**Computed band gap and longitudinal speed of sound of crystals that contain arsenic**

For 10 crystals that contain arsenic, the table gives the band gap and longitudinal speed of sound. These values come from calculations with HSE06, carried out in the unnamed code.

```json
[
  {"crystal": "MgAs2O6 (C2/m)", "band gap (eV)": 4.6, "longitudinal speed of sound (km/s)": 5.09},
  {"crystal": "ZnSiSbAs (I2_12_12_1)", "band gap (eV)": 1.1, "longitudinal speed of sound (km/s)": 4.88},
  {"crystal": "AlB2SbAs2 (P3m1)", "band gap (eV)": 1.0, "longitudinal speed of sound (km/s)": 6.36},
  {"crystal": "AlB2SbAsP (Cm)", "band gap (eV)": 1.0, "longitudinal speed of sound (km/s)": 6.90},
  {"crystal": "Al5InAs6 (C222)", "band gap (eV)": 2.1, "longitudinal speed of sound (km/s)": 5.60},
  {"crystal": "MoAs (NiAs type)", "band gap (eV)": 0.0, "longitudinal speed of sound (km/s)": 6.60},
  {"crystal": "MgSiSbAs (I2_12_12_1)", "band gap (eV)": 1.3, "longitudinal speed of sound (km/s)": 4.85},
  {"crystal": "BaAsF (Cmcm)", "band gap (eV)": 0.0, "longitudinal speed of sound (km/s)": 3.90},
  {"crystal": "Al2B4Sb2AsP3 (Cm)", "band gap (eV)": 1.1, "longitudinal speed of sound (km/s)": 7.24},
  {"crystal": "AsNO (I2_12_12_1)", "band gap (eV)": 4.0, "longitudinal speed of sound (km/s)": 4.78}
]
```

Between the band gap and the longitudinal speed of sound there is no clear relation in this table.